Listed here are effective electron mass and band gap for 9 crystals of three elements. They were obtained from calculations with Quantum ESPRESSO at the revPBE+D3(BJ) level.

| crystal | structure | electron mass (mₑ) | band gap (eV) |
|---|---|---|---|
| LaAlO3 | cubic perovskite | 0.557 | 3.597 |
| Rb3Ca2Cl7 | I4/mmm | 0.461 | 5.228 |
| Ca4S3O | Pm-3m | 0.430 | 2.249 |
| SiGeO4 | Cmmm | 0.349 | 3.103 |
| MgZnO2 | R-3m | 0.294 | 2.387 |
| BeHgS2 | R3m | 0.155 | 0.866 |
| InAlN2 | R3m | 0.141 | 0.881 |
| MgHgS2 | R3m | 0.132 | 0.932 |
| GaInN2 | P3m1 | 0.063 | 0.393 |

Crystals with a larger band gap tend to have a larger effective electron mass as well, though not in every case. MgHgS2 and BeHgS2 do not follow this tendency. MgHgS2 has the larger band gap (0.932 eV against 0.866 eV), but its effective electron mass (0.132 mₑ) is smaller than that of BeHgS2 (0.155 mₑ). The 4 crystals that contain oxygen have a mean effective electron mass of 0.407 mₑ. For the others the mean is 0.190 mₑ.

revPBE+D3(BJ) generally gives band gaps below the measured ones.